**Zinc-doped crystals and their calculated distance to the site's neighbours and change in volume per atom**

For 10 zinc-doped crystals, the distance to the site's neighbours and change in volume per atom were calculated with GFN1-xTB, using tblite, and the results are collected in the table.

```
crystal   crystal structure                                                               defect  mean distance to neighbours (Å)  change in volume (%)
AlP                   I-4m2    Zn-doped, −2% biaxial strain in the (001) plane, cell of 32 atoms                           2.5170                 0.720
Al2GaP3                  Cm                                           Zn-doped, cell of 24 atoms                           2.5266                 0.962
Al6As5P                  Cm                                           Zn-doped, cell of 36 atoms                           2.5375                 0.747
Ga3AlAs4               I222  Zn-doped, +0.5% biaxial strain in the (100) plane, cell of 32 atoms                           2.5449                 0.373
Al3AsP2                Imm2                                           Zn-doped, cell of 30 atoms                           2.5525                 0.928
AlGa2As3              I-4m2                                           Zn-doped, cell of 30 atoms                           2.5535                 0.158
GaAs            zinc blende                                           Zn-doped, cell of 32 atoms                           2.5578                -0.282
Al2InP3                P3m1                                           Zn-doped, cell of 24 atoms                           2.5590                 1.192
Ga6BiAs5                 Cm                                           Zn-doped, cell of 36 atoms                           2.5913                -0.416
Ag                      fcc                                           Zn-doped, cell of 27 atoms                           3.0054                 1.018
```

The change in volume per atom and the distance to the site's neighbours show no clear relation in this table. Of all crystals in the table, Zn-doped Ag has the largest distance to the site's neighbours, at 3.0054 Å, and Zn-doped AlP the smallest, at 2.5170 Å. For the 7 crystals that contain aluminium, the distance to the site's neighbours averages 2.5416 Å. The others average 2.7182 Å.